The table below lists the density of states near the Fermi level and surface energy of 11 films with (100) faces, all calculated with PBEsol in the unnamed code.

```
crystal         crystal structure    film  DOS within 0.2 eV of the Fermi level (states/eV per atom)  surface energy (J/m²)
PdPtSn8(100)                 C222  12.9 Å                                                      0.528                  0.905
VO2(100)                 P4_2/mnm  11.3 Å                                                      0.472                  0.695
La3Sc(100)                   Imm2   7.2 Å                                                      1.718                  0.928
YNi2Si2(100)               I4/mmm   7.9 Å                                                      0.664                  2.023
PtSi(100)                    Pnma  11.2 Å                                                      0.282                  1.747
Ba2Cu3O5(100)                Cmmm   4.0 Å                                                      0.580                  0.783
Nb5W2(100)                 I4/mmm   8.0 Å                                                      1.012                  3.116
HfNi2Si2(100)              I4/mmm   5.6 Å                                                      0.749                  2.504
LuC2(100)                  I4/mmm   8.8 Å                                                      0.301                  1.467
Si2GeSnC2(100)               Imm2   9.3 Å                                                      0.239                  1.681
YCu2Si2(100)               I4/mmm   3.9 Å                                                      0.383                  1.784
```

No obvious pattern links the density of states near the Fermi level of these crystals to their surface energy. Density of states near the Fermi level runs from 0.239 states/eV per atom for Si2GeSnC2(100) up to 1.718 states/eV per atom for La3Sc(100).